Listed below are 10 films that contain platinum with their work function and density of states near the Fermi level. All values were calculated with r2SCAN in the unnamed plane-wave code.

```
crystal,crystal structure,film,work function (eV),DOS within 0.2 eV of the Fermi level (states/eV per atom)
PtSi(110),Pnma,6.1 Å,4.9,0.348
Al6NiCuPt2(11-20),P3m1,6.2 Å,4.8,0.377
PtAs(10-10),NiAs type,13.4 Å,4.9,0.466
BaPtSi3(100),I4mm,6.6 Å,3.6,0.488
ThPt2B2C(100),I4/mmm,5.7 Å,4.3,0.528
Pt4B(0001),R-3m,21.0 Å,5.5,0.660
Pt3O4(111),Pm-3n,6.4 Å,5.6,0.786
Ni2PtRu3(100),Pmma,7.4 Å,5.1,1.575
Pt3Rh(111),Cu3Au type,6.7 Å,5.6,2.108
Pd2Pt7(0001),P-31m,6.8 Å,5.9,2.274
```

The density of states near the Fermi level and the work function broadly rise together: the crystals with a higher density of states near the Fermi level mostly have a larger work function. An exception is seen with BaPtSi3(100) and PtSi(110): BaPtSi3(100) has the higher density of states near the Fermi level (0.488 states/eV per atom against 0.348 states/eV per atom), yet its work function (3.6 eV) is smaller than that of PtSi(110) (4.9 eV). The work function is largest for Pd2Pt7(0001) (5.9 eV) and smallest for BaPtSi3(100) (3.6 eV).